This table holds the density and volume per atom of 10 crystals that contain gallium. The numbers come from r2SCAN+D3(BJ) calculations run in GPAW. The column with mean atomic mass is not a result of the calculations. It follows directly from the formula.

| crystal | structure | density (g/cm³) | mean atomic mass (u) | volume per atom (Å³) |
|---|---|---|---|---|
| GaInSb2 | P3m1 | 5.7 | 107.0 | 31.277 |
| AlGaIn2Te4 | P3m1 | 5.2 | 104.6 | 33.128 |
| ScGaTe3 | P3m1 | 5.2 | 99.5 | 31.649 |
| GaTe | Cm | 5.4 | 98.7 | 30.204 |
| Ga2TeSe | R3m | 5.2 | 86.5 | 27.444 |
| GaSe | P-6m2 | 5.0 | 74.3 | 24.561 |
| Al5Ga2InTe3Se5 | Pm | 4.4 | 72.9 | 27.762 |
| GaAs | Pa-3 | 5.8 | 72.3 | 20.817 |
| Ga2SeS | P-6m2 | 4.5 | 62.6 | 23.146 |
| AlGa2P2N | P3m1 | 3.9 | 40.4 | 17.109 |

Compare the mean atomic mass and volume per atom columns. Mostly, where the mean atomic mass is higher, the volume per atom is larger too. Not all crystals follow it. GaInSb2 has a higher mean atomic mass than AlGaIn2Te4, 107.0 u versus 104.6 u. Its volume per atom, however, is smaller: 31.277 Å³ versus 33.128 Å³. The volume per atom is largest for AlGaIn2Te4 (33.128 Å³) and smallest for AlGa2P2N (17.109 Å³). Split the table into two groups. The 5 crystals that contain tellurium have a mean volume per atom of 30.037 Å³. The rest have a mean of 23.382 Å³. Similar mean atomic mass does not mean similar volume per atom. Al5Ga2InTe3Se5 has 72.9 u and GaAs has 72.3 u. But the volume per atom is 27.762 Å³ for Al5Ga2InTe3Se5 and 20.817 Å³ for GaAs.